The table lists the mean nearest-neighbour distance and surface energy of 12 films with (110) faces, calculated with SevenNet-0+D3(BJ) in SevenNet 0.13.0.

\begin{tabular}{lrrrr}
\hline
crystal & crystal structure & film & mean nearest-neighbour distance (Å) & surface energy (J/m²) \\
\hline
SiGeO4(110) & C222\_1 & 15.0 Å & 1.6508 & 1.17 \\
HfSiO4(110) & I4\_1/amd & 7.0 Å & 1.7251 & 1.57 \\
SiO2(110) & rutile & 8.8 Å & 1.7439 & 1.74 \\
Al2O3(110) & C2/m & 11.4 Å & 1.7678 & 2.27 \\
Ca3BN3(110) & P4/mmm & 7.5 Å & 1.8850 & 0.77 \\
Ta2O5(110) & Cmmm & 11.1 Å & 1.9151 & 0.80 \\
AlAs(110) & zinc blende & 10.1 Å & 2.4287 & 0.85 \\
LiCl(110) & rock salt & 9.1 Å & 2.4371 & 0.56 \\
InP(110) & zinc blende & 12.5 Å & 2.5307 & 0.75 \\
ScNiSb(110) & half-Heusler & 10.7 Å & 2.5544 & 1.54 \\
Cs2TiBr2Cl4(110) & Imm2 & 12.0 Å & 2.6782 & 0.14 \\
RbI(110) & CsCl type & 12.3 Å & 3.7770 & 0.19 \\
\hline
\end{tabular}

Across the table, the mean nearest-neighbour distance largely falls as the surface energy rises. ScNiSb(110) has a higher surface energy than Ca3BN3(110), 1.54 J/m² against 0.77 J/m², but a larger mean nearest-neighbour distance, 2.5544 Å against 1.8850 Å. This runs against the trend. Crystals that contain oxygen, 5 in total, average 1.51 J/m² in surface energy. The remaining crystals average 0.69 J/m². In the table, Cs2TiBr2Cl4(110) has the lowest surface energy, 0.14 J/m², and Al2O3(110) the highest, 2.27 J/m².